**Table of minimum direct gap and ionisation energy: films that contain zinc**

Logged here are 15 films that contain zinc with their minimum direct gap and ionisation energy, computed at the HSE06 level using the unnamed plane-wave code. The crystal structures had been relaxed beforehand with PBE.

```json
[
  {"crystal": "MgZn2O3(010)", "crystal structure": "–", "film": "15 Å, Zn at the surface", "minimum direct gap (eV)": 3.2, "ionisation energy (eV)": 7.11},
  {"crystal": "ZnAlInO4(11-20)", "crystal structure": "R3m", "film": "6.6 Å", "minimum direct gap (eV)": 3.3, "ionisation energy (eV)": 7.20},
  {"crystal": "TiZnO3(010)", "crystal structure": "Pna2_1", "film": "10.2 Å", "minimum direct gap (eV)": 4.3, "ionisation energy (eV)": 7.73},
  {"crystal": "Mg3Zn2O5(001)", "crystal structure": "Immm", "film": "15.1 Å", "minimum direct gap (eV)": 2.8, "ionisation energy (eV)": 6.51},
  {"crystal": "Zn2SeS(11-20)", "crystal structure": "–", "film": "8 Å, S at the surface", "minimum direct gap (eV)": 3.2, "ionisation energy (eV)": 6.68},
  {"crystal": "ZnCd4Te5(100)", "crystal structure": "Imm2", "film": "9.2 Å", "minimum direct gap (eV)": 2.2, "ionisation energy (eV)": 5.82},
  {"crystal": "Mg3Zn4Cd2O9(010)", "crystal structure": "–", "film": "15 Å, Cd at the surface", "minimum direct gap (eV)": 2.3, "ionisation energy (eV)": 6.03},
  {"crystal": "Mg2ZnO3(001)", "crystal structure": "Immm", "film": "18.2 Å", "minimum direct gap (eV)": 2.9, "ionisation energy (eV)": 5.28},
  {"crystal": "HgZnTe2(11-20)", "crystal structure": "R3m", "film": "11.3 Å", "minimum direct gap (eV)": 1.5, "ionisation energy (eV)": 5.53},
  {"crystal": "ZnSnN2(100)", "crystal structure": "Pca2_1", "film": "14.8 Å", "minimum direct gap (eV)": 0.7, "ionisation energy (eV)": 5.49},
  {"crystal": "MgZn3Cd2O6(100)", "crystal structure": "C2", "film": "15.2 Å", "minimum direct gap (eV)": 2.2, "ionisation energy (eV)": 6.60},
  {"crystal": "Zn3GeO4(11-20)", "crystal structure": "R3m", "film": "8.5 Å", "minimum direct gap (eV)": 2.2, "ionisation energy (eV)": 6.07},
  {"crystal": "Zn2TeSe(11-20)", "crystal structure": "–", "film": "8 Å, Te at the surface", "minimum direct gap (eV)": 3.1, "ionisation energy (eV)": 6.17},
  {"crystal": "ZnSe(11-20)", "crystal structure": "–", "film": "8 Å, Se at the surface", "minimum direct gap (eV)": 3.1, "ionisation energy (eV)": 6.52},
  {"crystal": "MgZn3Se2S2(11-20)", "crystal structure": "P3m1", "film": "10.0 Å", "minimum direct gap (eV)": 3.2, "ionisation energy (eV)": 6.51}
]
```

Where the ionisation energy is higher, the minimum direct gap is mostly larger as well, though not in every case. It does not hold for MgZn3Cd2O6(100) against Mg2ZnO3(001): ionisation energy 6.60 eV against 5.28 eV, but minimum direct gap 2.2 eV against 2.9 eV, so the minimum direct gap of MgZn3Cd2O6(100) is smaller. For minimum direct gap, the extremes are TiZnO3(010) at 4.3 eV and ZnSnN2(100) at 0.7 eV, the former being the largest and the latter the smallest in the set.